# Surface energy, maximum atomic spin moment, density of states near the Fermi level and mean nearest-neighbour distance of films with (100) faces that contain arsenic

This section looks at 9 films with (100) faces that contain arsenic. For each of them, the surface energy, maximum atomic spin moment, density of states near the Fermi level and mean nearest-neighbour distance were calculated with PBEsol, using VASP 6.6.1.

| crystal | crystal structure | film | surface energy (J/m²) | max. spin moment of an atom (μB) | DOS within 0.2 eV of the Fermi level (states/eV per atom) | mean nearest-neighbour distance (Å) |
|---|---|---|---|---|---|---|
| SrMnCuAs2(100) | I-4m2 | 8.1 Å | 1.03 | 3.61 | 0.334 | 2.52 |
| RbZrFeAs2(100) | I-4m2 | 4.2 Å | 0.83 | 2.69 | 0.469 | 2.63 |
| LiFeAs(100) | P4/nmm | 7.5 Å | 1.41 | 1.95 | 0.629 | 2.39 |
| CaCoNiAs2(100) | I-4m2 | 4.0 Å | 1.03 | 0.00 | 0.646 | 2.33 |
| BaFe2AsP(100) | I4mm | 3.8 Å | 1.36 | 2.07 | 0.781 | 2.42 |
| CsFe2SiAs(100) | I4mm | 7.3 Å | 0.85 | 2.23 | 0.844 | 2.54 |
| MnCoAs(100) | Pmm2 | 8.8 Å | 1.60 | 3.42 | 0.925 | 2.34 |
| CaFe2AsP(100) | I4mm | 3.9 Å | 1.67 | 1.81 | 0.987 | 2.33 |
| Fe2As(100) | P4/nmm | 7.1 Å | 1.76 | 2.48 | 1.070 | 2.40 |

The highest density of states near the Fermi level is found for Fe2As(100) and the lowest for SrMnCuAs2(100), with values of 1.070 states/eV per atom and 0.334 states/eV per atom. The density of states near the Fermi level and the surface energy seem to follow each other: in most cases, a crystal with a higher density of states near the Fermi level also has a higher surface energy. CsFe2SiAs(100) and LiFeAs(100) go against this tendency. CsFe2SiAs(100) has the higher density of states near the Fermi level of the two (0.844 states/eV per atom against 0.629 states/eV per atom), but its surface energy (0.85 J/m²) is lower than that of LiFeAs(100) (1.41 J/m²).